# Calculated bulk modulus and maximum zone-centre phonon frequency without LO shift of crystals of space group Imm2

The table below collects the bulk modulus and maximum zone-centre phonon frequency without LO shift of 14 crystals of space group Imm2, all of them calculated with PET-OMAD-S in UPET 0.3.1.

\begin{tabular}{lrr}
\hline
crystal & bulk modulus (GPa) & max. phonon at Γ, no LO shift (cm⁻¹) \\
\hline
MgZnHgTe3 & 40.7 & 267.64 \\
MgCd4Te3Se2 & 42.9 & 276.85 \\
BiSb3Te5Se & 46.9 & 146.71 \\
Cd5TeSe4 & 48.5 & 189.70 \\
Cd3TeSeS & 49.5 & 246.57 \\
In5Sb2P3 & 52.7 & 323.00 \\
In3As2P & 56.2 & 309.06 \\
MgCd2S3 & 58.1 & 336.87 \\
Ge9Sn & 59.3 & 276.50 \\
ScAlInAs3 & 60.6 & 341.54 \\
Ga3SbAsP & 63.0 & 326.40 \\
Al2InAsP2 & 71.9 & 425.96 \\
TaNbN2 & 307.9 & 554.70 \\
VWN2 & 346.1 & 633.47 \\
\hline
\end{tabular}

Comparing the bulk modulus with the maximum zone-centre phonon frequency without LO shift, one finds that the two mostly rise together, a higher bulk modulus going with a higher maximum zone-centre phonon frequency without LO shift in most of the table. A departure from this tendency is seen for Cd3TeSeS and MgCd4Te3Se2. Of the two, Cd3TeSeS has the higher bulk modulus, 49.5 GPa compared with 42.9 GPa, whereas its maximum zone-centre phonon frequency without LO shift, 246.57 cm⁻¹, is lower than the 276.85 cm⁻¹ of MgCd4Te3Se2. The highest bulk modulus in the table belongs to VWN2 and the lowest to MgZnHgTe3, the two values being 346.1 GPa and 40.7 GPa.